Using the unnamed code and HSE06, we obtained the band gaps of 8 crystals that contain magnesium, listed in the table that follows. Structural relaxation was carried out separately, with PBEsol, ahead of these calculations. The mean atomic mass is not produced by the calculations but is fixed by the formula.

| crystal | structure | mean atomic mass (u) | band gap (eV) |
|---|---|---|---|
| Mg6ZnO7 | R-3m | 23.1 | 5.37 |
| MgS | NiAs type | 28.2 | 4.48 |
| MgZn3O4 | P4/mmm | 35.6 | 3.13 |
| Mg3VO4 | Pm-3m | 23.5 | 2.93 |
| Ca2Mg4Te5S | C2/m | 70.6 | 1.79 |
| MgZnW2O6 | R3 | 55.3 | 0.00 |
| MgZnCu2O4 | Pmmm | 35.1 | 0.00 |
| MgTi2Se2S2 | C2/m | 48.9 | 0.00 |

On the whole, the mean atomic mass falls as the band gap rises. One departure concerns Ca2Mg4Te5S and MgZnCu2O4. With 1.79 eV, Ca2Mg4Te5S has a larger band gap than MgZnCu2O4 with 0.00 eV, but its mean atomic mass is higher: 70.6 u compared with 35.1 u.

These results say nothing about whether every crystal here can be made. Some are known only from calculations.